# Calculated shear modulus and Poisson's ratio of crystals of space group R-3m that contain silicon

Using PET-OMat-S in UPET, I worked out the shear modulus and Poisson's ratio for 11 crystals of space group R-3m that contain silicon, and these calculated values make up the table below.

```
crystal     shear modulus (GPa)  Poisson's ratio
Si5SnN8                  205.22           0.1804
ZrSi3Ge2N8               161.62           0.1961
NiIrSi4                   33.18           0.4014
NiIr3Si8                  34.89           0.4028
Zr2NiRuSi2                42.57           0.3541
NbMoSi2                   39.66           0.3714
NiRu3Si8                  28.43           0.4145
Hf5SiN8                   89.12           0.3122
HfNiSi4                   64.39           0.2907
NbWSi2                    63.50           0.3253
Rh4SiAs                   64.10           0.3493
```

In most cases a higher Poisson's ratio goes with a lower shear modulus. NiIr3Si8 and NiIrSi4 are a case where the tendency fails, since NiIr3Si8 has the higher Poisson's ratio (0.4028 compared with 0.4014) but a shear modulus that is higher (34.89 GPa compared with 33.18 GPa). The Poisson's ratio ranges from 0.1804 for Si5SnN8 up to 0.4145 for NiRu3Si8.